We list 7 sheets that contain sulfur in the table below. Each row shows the effective electron mass, band gap and energy above the bulk of one crystal. These values were computed with PBE+D3(BJ) in GPAW.

```
crystal             form  electron mass (mₑ)  band gap (eV)  energy above the bulk (J/m²)
Ga4SeS3         2 layers               0.191           1.79                          0.29
GeS2        single layer               0.306           1.43                          0.31
HfSn2S6     single layer               0.597           1.03                          0.33
GeSn2Se4S2  single layer               0.339           0.38                          0.36
Bi2SeS2         2 layers               0.144           0.61                          0.37
Hf2SeS3     single layer               0.383           0.83                          0.39
Hf2TiS6         2 layers               0.549           0.51                          0.44
```

No crystal in the table has a band gap above that of Ga4SeS3, which is 1.79 eV. None has a band gap below that of GeSn2Se4S2, which is 0.38 eV. The table shows a tendency. The band gap mostly falls as the energy above the bulk grows. Compare Hf2SeS3 with GeSn2Se4S2. The energy above the bulk is higher for Hf2SeS3 (0.39 J/m² against 0.36 J/m²). The band gap is larger for Hf2SeS3 (0.83 eV against 0.38 eV). This runs against the tendency.